# Crystals that contain gallium: calculated density of states near the Fermi level and net spin moment per atom

Here are the density of states near the Fermi level and net spin moment per atom I calculated for 18 crystals that contain gallium, using PBE as implemented in Quantum ESPRESSO 7.5. The mean atomic mass is listed only for reference, since it follows from the formula rather than from the calculations.

```
crystal	structure	mean atomic mass (u)	DOS within 0.2 eV of the Fermi level (states/eV per atom)	net moment per atom (μB)
Ga2Fe3Co3C	P4mm	55.09	0.66	0.812
TiGaCoNi	P4mm	58.80	0.73	0.208
Mn2Al2GaPb	P4mm	73.46	0.42	0.688
RbGaCuN2	P-4m2	49.35	0.41	0.174
Mn2GaCoN	P4/mmm	50.51	0.85	0.547
GaCo	CsCl type	64.33	0.63	0.041
Ga2Fe3Co3Ag2	P4mm	69.95	0.60	1.275
Ga2Fe3Mo3C2	P-4m2	61.89	0.82	0.519
TiAlGa2P4	Pm	42.27	0.42	0.072
Nb3Cr3Ga2	Pmm2	71.77	0.85	0.067
V3Ga2Fe3C2	P-4m2	48.38	0.86	0.484
MnGaNi2	I4/mmm	60.51	0.48	1.050
MnGa2Mo	P2_1/m	72.58	0.59	0.611
Cr3Ga2Fe3C2	P-4m2	48.70	0.81	0.745
MnGaNiAg	P4mm	72.81	0.61	0.822
Cr2GaCo	Heusler	58.16	1.13	1.478
MnAlGa2	Heusler	55.34	0.56	0.944
Ta3Cr3Ga2	Pmm2	104.79	0.85	0.050
```

As far as this table goes, the net spin moment per atom shows no clear dependence on the density of states near the Fermi level.